This table lists the band gap, formation energy and mean nearest-neighbour distance of 8 crystals of space group Pmn2_1. All values were calculated with LDA in SIESTA.

```
crystal     band gap (eV)  formation energy (eV/atom)  mean nearest-neighbour distance (Å)
MgZn2S3               2.5                      -1.092                               2.3309
MgCd2S3               1.6                      -0.987                               2.4670
MgHg2S3               0.4                      -0.757                               2.4646
Cu2HgSiTe4            0.2                       0.018                               2.5631
Cu2ZnSnS4             0.2                      -0.594                               2.2758
NbCo2MoSi2            0.0                      -0.715                               2.3427
NiPdSi2               0.0                      -0.552                               2.3168
NbWTe4                0.0                      -0.238                               2.7572
```

Crystals with a higher formation energy tend to have a smaller band gap. Take Cu2HgSiTe4 and NbCo2MoSi2. The formation energy of Cu2HgSiTe4 is higher, 0.018 eV/atom against -0.715 eV/atom. But its band gap is larger, 0.2 eV against 0.0 eV. Look at MgZn2S3 2.5 eV, MgCd2S3 1.6 eV, MgHg2S3 0.4 eV. One element goes down the group, and the band gap drops step by step.